Here we look at 10 crystals that contain cobalt. Their bulk modulus, Young's modulus, density of states near the Fermi level and volume per atom were calculated with r2SCAN in GPAW 26.7.0 and are given in the table.

```
crystal     structure  bulk modulus (GPa)  Young's modulus (GPa)  DOS within 0.2 eV of the Fermi level (states/eV per atom)  volume per atom (Å³)
CoGe2          rutile              121.80                    146                                                        0.4                 16.51
Al2Co    antifluorite              126.90                    144                                                        0.6                 14.82
AlGaCo   half-Heusler              130.59                    133                                                        0.6                 14.77
NbCoRu2        P4/mmm              272.89                    332                                                        1.1                 13.68
Al2Co          I4/mmm              159.56                    177                                                        0.5                 12.58
CoGe        CsCl type              180.61                    116                                                        0.2                 12.16
MnGaCo2       Heusler              192.45                    260                                                        0.7                 11.53
FeCo        CsCl type              198.27                    295                                                        0.3                 11.50
FeCo          WC type              306.65                    396                                                        1.7                 10.01
CoH         rock salt              215.72                    308                                                        0.4                  6.30
```

The highest bulk modulus belongs to FeCo (WC type) (306.65 GPa). The lowest bulk modulus belongs to CoGe2 (121.80 GPa). As a rule of thumb for this table, the Young's modulus is higher in crystals whose bulk modulus is higher.

The tendency does not hold everywhere. Compare CoGe and CoGe2: the bulk modulus is 180.61 GPa for CoGe and 121.80 GPa for CoGe2, while the Young's modulus is 116 GPa for CoGe and 146 GPa for CoGe2, so the Young's modulus of CoGe is lower. Averaged over the 3 crystals that contain aluminium, the bulk modulus is 139.02 GPa. For the rest it is 212.63 GPa.